### Crystals of three elements compared by density and volume per atom

Here are 14 crystals of three elements with their density and volume per atom. The values come from SevenNet-0+D3(BJ) calculations run in SevenNet. The mean atomic mass is taken from the formula, not from any of the calculations.

| crystal | structure | density (g/cm³) | mean atomic mass (u) | volume per atom (Å³) |
|---|---|---|---|---|
| Sb2Te2Se | R3m | 6.467 | 115.5 | 29.668 |
| Bi4Se3S3 | C2/m | 7.194 | 116.9 | 26.985 |
| RbAgO | I4/mmm | 4.737 | 69.8 | 24.459 |
| ZrHf4S10 | C2/m | 5.794 | 75.1 | 21.509 |
| MgZn2S3 | I-4m2 | 3.407 | 41.9 | 20.408 |
| HfIN | R-3m | 8.752 | 106.5 | 20.199 |
| SiGeO4 | P6_3mc | 2.398 | 27.5 | 19.009 |
| ZrMo2O8 | P-3m1 | 3.861 | 37.4 | 16.075 |
| GaPO4 | I-4 | 3.077 | 27.4 | 14.813 |
| ZrTiO4 | C2/m | 4.289 | 33.8 | 13.104 |
| SrTiO3 | P4mm | 5.065 | 36.7 | 12.031 |
| Na3LiF4 | Pm-3m | 2.744 | 19.0 | 11.489 |
| CdH2O2 | Cm | 4.845 | 29.3 | 10.038 |
| AlHO2 | Cmc2_1 | 3.142 | 15.0 | 7.926 |

The highest density here belongs to HfIN, at 8.752 g/cm³. The lowest density belongs to SiGeO4, at 2.398 g/cm³. Broadly, the crystals with a higher density are the ones with a higher mean atomic mass, though there are exceptions. It doesn't hold for CdH2O2 and MgZn2S3. With 4.845 g/cm³ against 3.407 g/cm³, CdH2O2 has the higher density of the two, yet its mean atomic mass (29.3 u) is lower than that of MgZn2S3 (41.9 u). MgZn2S3 has the heavier atoms but is still the less dense of the two, because they take up more room: 20.408 Å³ per atom against 10.038 Å³ for CdH2O2. Density is mean atomic mass over volume per atom, so that accounts for it fully. Averaged over the 8 crystals that contain oxygen, the density is 3.927 g/cm³, compared with 5.726 g/cm³ for the others.